We start from 7 point defects in crystals that contain cobalt. For each of them the table gives the maximum shift of a host atom and density of states near the Fermi level, calculated at the PBEsol level with VASP.

\begin{tabular}{lrrrr}
\hline
crystal & crystal structure & defect & max. shift of a host atom (Å) & DOS within 0.4 eV of the Fermi level (states/eV per atom) \\
\hline
HfCo2 & cubic Laves & Hf-on-Co antisite, cell of 24 atoms & 0.11 & 1.21 \\
CoCu & WC type & Cu vacancy, cell of 35 atoms & 0.04 & 1.06 \\
ZrCo2Si2 & I4/mmm & Co vacancy, cell of 24 atoms & 0.25 & 0.58 \\
Co3NiSi8 & Cmmm & Co-on-Si antisite (next to 4 Co), cell of 24 atoms & 0.02 & 0.37 \\
CoNi3Si8 & Cmmm & Ni vacancy (site 2 of 2), cell of 23 atoms & 0.15 & 0.27 \\
Co2NiSi6 & P-3m1 & O interstitial, cell of 37 atoms & 0.36 & 0.24 \\
CoNiSi4 & Pmmn & Co-on-Ni antisite, cell of 24 atoms & 0.03 & 0.23 \\
\hline
\end{tabular}

The maximum shift of a host atom ranges from 0.02 Å for the Co-on-Si antisite in Co3NiSi8 to 0.36 Å for the O interstitial in Co2NiSi6. We looked for a link between the maximum shift of a host atom and the density of states near the Fermi level in this table and found none that is clear.